## Calculated volume per atom and density of crystals of space group P4/mmm that contain platinum

Below you will find 8 crystals of space group P4/mmm that contain platinum, together with their volume per atom and density. These numbers were calculated using UPET and PET-OMat-S. The mean atomic mass in the table is not a result of the calculations. It follows directly from the chemical formula.

```
crystal	mean atomic mass (u)	volume per atom (Å³)	density (g/cm³)
CaZrPt6	163	16.9	16.01
CdPt5As	166	16.8	16.43
CdPt5P	160	16.1	16.50
GaPt	132	15.4	14.24
Al9Ni2Pt	46	14.3	5.36
VPt	123	14.3	14.33
Fe5Ni2Pt3	98	12.6	12.97
CoCu6Pt	79	12.2	10.77
```

Broadly speaking, where the mean atomic mass is higher, the volume per atom is larger as well. Not every pair follows this. The volume per atom of Fe5Ni2Pt3 (12.6 Å³) is smaller than that of Al9Ni2Pt (14.3 Å³), even though Fe5Ni2Pt3 has a higher mean atomic mass, 98 u against 46 u. Of the crystals in the table, CaZrPt6 has the largest volume per atom, at 16.9 Å³, and CoCu6Pt has the smallest, at 12.2 Å³.